Computed mean nearest-neighbour distance and work function for films that contain cadmium

For this table we took 15 films that contain cadmium and ran PBEsol calculations in VASP 6.6.1 to get their mean nearest-neighbour distance and work function.

```
crystal	crystal structure	film	mean nearest-neighbour distance (Å)	work function (eV)
LiCdO2(11-20)	R-3m	6.4 Å	2.0014	5.7
Cd2PbTe3(001)	–	10 Å, Cd at the surface	3.0654	5.3
Al2CdSnSb4(010)	Cm	6.7 Å	2.6982	4.9
MgAl2CdPt4(001)	–	10 Å, Cd at the surface	2.5634	4.5
CdAuSn2(10-10)	P-3m1	3.9 Å	2.7766	4.4
Al4CdPt(11-20)	R-3m	8.5 Å	2.5294	4.2
Cd5Cu2Ag3(11-20)	–	8 Å, Cu at the surface	2.6861	4.1
LiCd(111)	–	8 Å, Cd at the surface	2.7959	4.1
Li5Cd2(110)	–	11 Å, Cd at the surface	2.8475	3.9
Mg6CdHg(10-11)	–	7 Å, Hg at the surface	2.9327	3.8
Mg6CdAg(10-11)	–	7 Å, Ag at the surface	2.8560	3.8
Ca3Y2Cd15(111)	–	13 Å, Y at the surface	3.1252	3.5
Li3Cd(110)	Fm-3m	7.0 Å	2.7539	3.5
CaCd(110)	CsCl type	16.0 Å	3.2190	3.2
CsCd2(110)	–	8 Å, Cd at the surface	3.6169	3.0
```

As a tendency rather than a strict rule, the crystals with the larger work functions had the smaller mean nearest-neighbour distances. An exception we marked was Cd2PbTe3(001). Its work function of 5.3 eV was larger than the 3.5 eV of Li3Cd(110), but its mean nearest-neighbour distance of 3.0654 Å came out larger than the 2.7539 Å of Li3Cd(110).

Al2CdSnSb4(010) and Al4CdPt(11-20) broke the pattern too: Al2CdSnSb4(010) had the larger work function, 4.9 eV against 4.2 eV, yet its mean nearest-neighbour distance was larger, 2.6982 Å against 2.5294 Å. Of all the crystals, LiCdO2(11-20) had the largest work function, 5.7 eV, and CsCd2(110) had the smallest work function, 3.0 eV.